Computed distance to the site's neighbours, change in volume per atom and substitution energy across point defects in crystals that contain rhodium

For each of 6 point defects in crystals that contain rhodium, the table gives the distance to the site's neighbours, change in volume per atom and substitution energy as calculated with MACE-MPA-0 in MACE 0.3.16.

```
crystal,crystal structure,defect,mean distance to neighbours (Å),change in volume (%),substitution energy (eV)
RhB,NiAs type,"S-doped, cell of 32 atoms",2.301,1.91,1.71
YRh2Si2,I4/mmm,"Au-doped, cell of 25 atoms",2.531,1.00,1.67
Zr2Rh2BiSb,R3m,"Pb-doped, cell of 24 atoms",2.795,-0.04,0.50
HfRh3,Cu3Au type,"Ti-doped, cell of 32 atoms",2.744,-0.87,0.58
Al6CoRh2Ru3,Cmmm,"Pt-doped, cell of 48 atoms",2.659,0.67,-1.29
Zr2Rh,I4/mcm,"Au-doped, cell of 24 atoms",2.874,0.94,0.61
```

On the whole, the substitution energy rises with the change in volume per atom. Pt-doped Al6CoRh2Ru3 and Ti-doped HfRh3 run against this: Pt-doped Al6CoRh2Ru3 has the larger change in volume per atom (0.67 % against -0.87 %), yet its substitution energy is lower, -1.29 eV against 0.58 eV. S-doped RhB has the highest substitution energy (1.71 eV), while Pt-doped Al6CoRh2Ru3 has the lowest substitution energy (-1.29 eV). Defect energies are for neutral defects, with atoms exchanged with the pure elements.